## Table of surface energy and work function for films that contain palladium

Below are calculated surface energy and work function for 12 films that contain palladium. Method: PBEsol, program: GPAW 26.7.0.

<table>
<tr><th>crystal</th><th>crystal structure</th><th>film</th><th>surface energy (J/m²)</th><th>work function (eV)</th></tr>
<tr><td>SrGa2CdPd(100)</td><td>P4/nmm</td><td>4.4 Å</td><td>0.9</td><td>3.1</td></tr>
<tr><td>Li2GaPd(110)</td><td>F-43m</td><td>8.5 Å</td><td>1.0</td><td>3.9</td></tr>
<tr><td>SrPd2As2(100)</td><td>P4/nmm</td><td>4.4 Å</td><td>0.8</td><td>4.0</td></tr>
<tr><td>Mg3Pd(111)</td><td>Cu3Au type</td><td>9.6 Å</td><td>0.9</td><td>4.1</td></tr>
<tr><td>PdSeS(010)</td><td>Pca2_1</td><td>17.6 Å</td><td>0.6</td><td>4.4</td></tr>
<tr><td>PdPt2Sn6(10-10)</td><td>P-3m1</td><td>7.9 Å</td><td>0.9</td><td>4.5</td></tr>
<tr><td>Pd2Ge(10-10)</td><td>P-62m</td><td>5.8 Å</td><td>1.6</td><td>4.7</td></tr>
<tr><td>PdIrSi2(100)</td><td>Pmn2_1</td><td>7.0 Å</td><td>2.1</td><td>4.8</td></tr>
<tr><td>PdPtSiGe(100)</td><td>Pmn2_1</td><td>8.9 Å</td><td>1.5</td><td>4.8</td></tr>
<tr><td>Pd2Pt3(100)</td><td>C2/m</td><td>4.0 Å</td><td>1.9</td><td>5.2</td></tr>
<tr><td>PdRh(110)</td><td>P4/mmm</td><td>7.7 Å</td><td>2.3</td><td>5.2</td></tr>
<tr><td>PdPt(110)</td><td>P4/mmm</td><td>13.6 Å</td><td>2.1</td><td>5.5</td></tr>
</table>

The highest surface energy belongs to PdRh(110) (2.3 J/m²), the lowest to PdSeS(010) (0.6 J/m²). On the whole, work function goes up with surface energy: where the surface energy is higher, the work function tends to be larger too. This does not hold for SrGa2CdPd(100) and PdSeS(010), though: the surface energy of SrGa2CdPd(100) is higher (0.9 J/m² compared with 0.6 J/m²), yet its work function is smaller than that of PdSeS(010) (3.1 eV compared with 4.4 eV).